This entry holds the lattice parameter a, band gap and maximum atomic spin moment of 9 crystals with the spinel structure, as calculated with r2SCAN in VASP 6.6.1.

```
crystal  a (Å)  band gap (eV)  max. spin moment of an atom (μB)
Ti2MnO4   8.57          0.000                              4.33
LiMn2O4   8.08          0.000                              2.41
In2CuO4   8.94          0.000                              0.64
LiV2O4    8.23          0.000                              1.42
FeNi2O4   8.12          0.000                              3.82
MgNi2O4   8.20          0.000                              0.96
ZnCr2S4  10.00          0.918                              3.04
MnRh2O4   8.62          1.151                              4.38
MgCr2S4  10.17          1.611                              3.07
```

Of all entries, MgCr2S4 shows the largest lattice parameter a (10.17 Å) and LiMn2O4 the smallest (8.08 Å). Broadly, a larger band gap comes with a larger lattice parameter a in this table, although the pattern is not strict. For MnRh2O4 and In2CuO4 the order is different: MnRh2O4 has the larger band gap (1.151 eV versus 0.000 eV), while its lattice parameter a (8.62 Å) is smaller than that of In2CuO4 (8.94 Å).